# Calculated work function and density of states near the Fermi level of films with (10-10) faces

I calculated the work function and density of states near the Fermi level of 14 films with (10-10) faces with r2SCAN, using VASP, and collect the results in the table below. Before these calculations, I had relaxed all structures with PBE.

| crystal | crystal structure | film | work function (eV) | DOS within 0.2 eV of the Fermi level (states/eV per atom) |
|---|---|---|---|---|
| VMoN2(10-10) | P-3m1 | 7.3 Å | 4.430 | 0.6 |
| Pt2Ge(10-10) | P-62m | 11.8 Å | 5.114 | 0.3 |
| YRe2(10-10) | P6_3/mmc | 4.7 Å | 3.092 | 0.8 |
| Ti3CN2(10-10) | P-3m1 | 5.2 Å | 3.883 | 0.4 |
| TiVC2(10-10) | R-3m | 3.5 Å | 3.790 | 0.4 |
| AuPdSn2(10-10) | – | 15 Å, Sn at the surface | 4.375 | 0.4 |
| YAuSn(10-10) | P6_3mc | 12.2 Å | 4.576 | 0.4 |
| Al5Mo(10-10) | P6_322 | 8.5 Å | 4.158 | 0.5 |
| TiAl(10-10) | P-3m1 | 7.7 Å | 3.980 | 1.0 |
| VN(10-10) | NiAs type | 7.1 Å | 4.281 | 0.7 |
| NiRu(10-10) | R-3m | 6.0 Å | 4.777 | 1.7 |
| YAlNi(10-10) | P-62m | 12.1 Å | 3.009 | 0.8 |
| CuPt(10-10) | R-3m | 5.5 Å | 5.097 | 0.8 |
| Hf(10-10) | hcp | 8.3 Å | 3.848 | 1.3 |

I see no systematic connection between the density of states near the Fermi level and the work function in these data. In this set, the density of states near the Fermi level is highest for NiRu(10-10) and lowest for Pt2Ge(10-10), at 1.7 states/eV per atom and 0.3 states/eV per atom respectively. A similar work function does not imply a similar density of states near the Fermi level here. The work function of Ti3CN2(10-10) is 3.883 eV and that of Hf(10-10) is 3.848 eV, but their densities of states near the Fermi level are 0.4 states/eV per atom and 1.3 states/eV per atom.